Each row is one of 8 crystals of space group P3m1 that contain sulfur, and the columns give its density and lattice parameter a as calculated with MS2 using GPAW.

| crystal | density (g/cm³) | a (Å) |
|---|---|---|
| Zn5CdSe2S4 | 4.675 | 3.92 |
| Sn3TeSeS | 6.097 | 4.24 |
| AuSbS2 | 6.133 | 4.51 |
| CdHgS2 | 6.076 | 4.18 |
| Pb3TeSeS | 8.136 | 4.36 |
| Cd2HgSeS2 | 5.918 | 4.22 |
| Cd2TeS | 5.403 | 4.37 |
| MgCd2SeS2 | 4.256 | 4.17 |

The lattice parameter a ranges from 3.92 Å for Zn5CdSe2S4 up to 4.51 Å for AuSbS2. Where the lattice parameter a is larger, the density is usually higher too. An exception is Cd2TeS: its lattice parameter a is larger than that of Sn3TeSeS (4.37 Å against 4.24 Å), yet its density is lower (5.403 g/cm³ against 6.097 g/cm³). A similar lattice parameter a does not mean a similar density. Pb3TeSeS and Cd2TeS have a lattice parameter a of 4.36 Å and 4.37 Å, but a density of 8.136 g/cm³ and 5.403 g/cm³. The 5 crystals that contain cadmium have a mean lattice parameter a of 4.17 Å, the others one of 4.37 Å.